### Calculated Fermi velocity, density, c-axis product of resistivity and mean free path and formation energy of crystals of space group P-6m2 that contain germanium

Calculations with PBEsol in the unnamed plane-wave code yield the Fermi velocity, density, c-axis product of resistivity and mean free path and formation energy of the 11 crystals of space group P-6m2 that contain germanium in the table.

```
crystal	mean Fermi velocity (×10⁵ m/s)	density (g/cm³)	c-axis product of resistivity and mean free path (×10⁻¹⁶ Ω m²)	formation energy (eV/atom)
SrGeSn	7.2	5.4	27.057	-0.4587
SrAlGe	6.0	4.2	24.577	-0.4957
LaAlGe	3.7	5.8	63.427	-0.7275
SrMgGe	2.9	3.7	27.189	-0.4137
ZrWGe2	3.8	9.6	11.410	-0.0226
SrCdGe	4.2	5.6	25.795	-0.4555
TaNbGe2	3.7	8.1	8.280	0.2895
RuMoGe	5.2	10.4	15.323	-0.1916
Mo2GeC	4.4	9.0	9.892	-0.0682
BaAlGe	4.4	4.8	37.883	-0.5057
NbRuGe	5.7	9.8	6.244	-0.4342
```

Of the crystals listed, TaNbGe2 has the highest formation energy, at 0.2895 eV/atom, and LaAlGe the lowest formation energy, at −0.7275 eV/atom. On the whole, the c-axis product of resistivity and mean free path falls as the formation energy rises, though not in every case. A counterexample is SrMgGe, whose formation energy of −0.4137 eV/atom is higher than the −0.4957 eV/atom of SrAlGe, while its c-axis product of resistivity and mean free path, 27.189 ×10⁻¹⁶ Ω m², is larger than the 24.577 ×10⁻¹⁶ Ω m² found for SrAlGe. A further exception is ZrWGe2. Its formation energy of −0.0226 eV/atom is higher than that of NbRuGe (−0.4342 eV/atom), yet its c-axis product of resistivity and mean free path of 11.410 ×10⁻¹⁶ Ω m² is larger than the 6.244 ×10⁻¹⁶ Ω m² of NbRuGe.